The table lists 8 films with (11-20) faces. For each crystal it gives the minimum direct gap, electron affinity and ionisation energy. All values were calculated with HSEsol in VASP 6.6.1. A separate relaxation with PBEsol gave the crystal structures.

| crystal | crystal structure | film | minimum direct gap (eV) | electron affinity (eV) | ionisation energy (eV) |
|---|---|---|---|---|---|
| Zn2SeS(11-20) | R3m | 7.8 Å | 3.27 | 3.3 | 6.577 |
| Ge(11-20) | P6_3/mmc | 6.0 Å, H-capped | 3.00 | 2.8 | 5.444 |
| NaBeAs(11-20) | P6_3/mmc | 7.6 Å | 2.30 | 2.8 | 5.071 |
| ScCuS2(11-20) | P3m1 | 9.3 Å | 2.16 | 3.5 | 5.581 |
| AlGaPN(11-20) | P3m1 | 5.2 Å | 2.16 | 3.9 | 5.895 |
| CaScTlN2(11-20) | R3m | 6.8 Å | 2.10 | 2.1 | 4.180 |
| TiSiC2(11-20) | P3m1 | 6.5 Å | 1.66 | 3.1 | 4.720 |
| Mg3P2(11-20) | P-3m1 | 6.2 Å | 1.29 | 3.7 | 5.035 |

The minimum direct gap mostly grows with the ionisation energy. A few crystals may break this pattern. AlGaPN(11-20) and Ge(11-20) go against this tendency. AlGaPN(11-20) has the higher ionisation energy, 5.895 eV against 5.444 eV. Yet its minimum direct gap is smaller, 2.16 eV against 3.00 eV. Mg3P2(11-20) and CaScTlN2(11-20) likewise go against the tendency. The ionisation energy of Mg3P2(11-20) (5.035 eV) is higher than that of CaScTlN2(11-20) (4.180 eV). Even so, the minimum direct gap of Mg3P2(11-20) (1.29 eV) is smaller than that of CaScTlN2(11-20) (2.10 eV). A similar ionisation energy does not mean a similar minimum direct gap. NaBeAs(11-20) and Mg3P2(11-20) show this. Their ionisation energies are 5.071 eV and 5.035 eV, their minimum direct gaps 2.30 eV and 1.29 eV.